Results table: effective hole mass, minimum direct gap and effective electron mass of crystals of space group P-3m1

Below are 6 crystals of space group P-3m1 with their effective hole mass, minimum direct gap and effective electron mass, as calculated using VASP 6.6.1 with LAK. All geometries come from an earlier relaxation with PBE. Unlike the other columns, the mean atomic mass is taken from the formula rather than calculated.

\begin{tabular}{lrrrr}
\hline
crystal & hole mass (mₑ) & minimum direct gap (eV) & mean atomic mass (u) & electron mass (mₑ) \\
\hline
KAuBr2 & 1.1 & 1.573 & 99.0 & 0.33 \\
Ca2PbBr6 & 1.0 & 4.041 & 85.2 & 0.75 \\
KAgBr2 & 1.3 & 3.041 & 76.7 & 0.33 \\
Ca2PbCl6 & 1.4 & 4.757 & 55.6 & 0.83 \\
YScInN3 & 0.5 & 1.573 & 48.5 & 0.44 \\
Ca2PbF6 & 4.6 & 5.526 & 44.6 & 0.70 \\
\hline
\end{tabular}

As a general tendency, a larger effective hole mass goes with a larger minimum direct gap in this table. Against the tendency, KAuBr2 shows a larger effective hole mass than Ca2PbBr6 (1.1 mₑ vs. 1.0 mₑ), while its minimum direct gap is smaller (1.573 eV vs. 4.041 eV). Along the series Ca2PbF6 5.526 eV, Ca2PbCl6 4.757 eV, Ca2PbBr6 4.041 eV, one element moves down its group and the minimum direct gap falls at each step. Averaged over the 3 crystals that contain lead, the minimum direct gap is 4.775 eV, against 2.062 eV for the rest.